For this table I ran SIESTA 5.4.2 with AM05 on 10 crystals that contain gallium and took their elastic constant C11, mean nearest-neighbour distance and formation energy from the output. Calculations of this kind do not tell us whether all of these crystals can actually be made, and some of them exist only on paper.

| crystal | structure | C11 (GPa) | mean nearest-neighbour distance (Å) | formation energy (eV/atom) |
|---|---|---|---|---|
| GaBN2 | P-4m2 | 535 | 1.708 | −0.784 |
| Ga2CdO4 | I-4 | 109 | 1.911 | −1.568 |
| GaB3P4 | P-43m | 257 | 2.053 | −0.239 |
| YGaN2 | P-4m2 | 214 | 2.077 | −0.967 |
| GaBP2 | P-4m2 | 234 | 2.114 | −0.219 |
| GaCuBTe4 | I-4 | 65 | 2.389 | 0.046 |
| AlGaSbAs | P3m1 | 113 | 2.525 | −0.231 |
| AlGaIn2As4 | P-42m | 91 | 2.531 | −0.298 |
| Mg2GaAgTe4 | I-42m | 50 | 2.703 | −0.482 |
| Rb2GaInSe4 | I-42m | 34 | 2.738 | −0.998 |

- There is a loose tendency for crystals with a higher elastic constant C11 to have a smaller mean nearest-neighbour distance.
- I'd point out GaBP2 and Ga2CdO4 as a counterexample. GaBP2 has an elastic constant C11 of 234 GPa and Ga2CdO4 one of 109 GPa, while their mean nearest-neighbour distances are 2.114 Å and 1.911 Å, so the mean nearest-neighbour distance of GaBP2 is larger.
- The elastic constant C11 ranges from 34 GPa for Rb2GaInSe4 up to 535 GPa for GaBN2.
- Split by whether they contain boron, the crystals give mean elastic constants C11 of 273 GPa (those 4) and 102 GPa (the rest).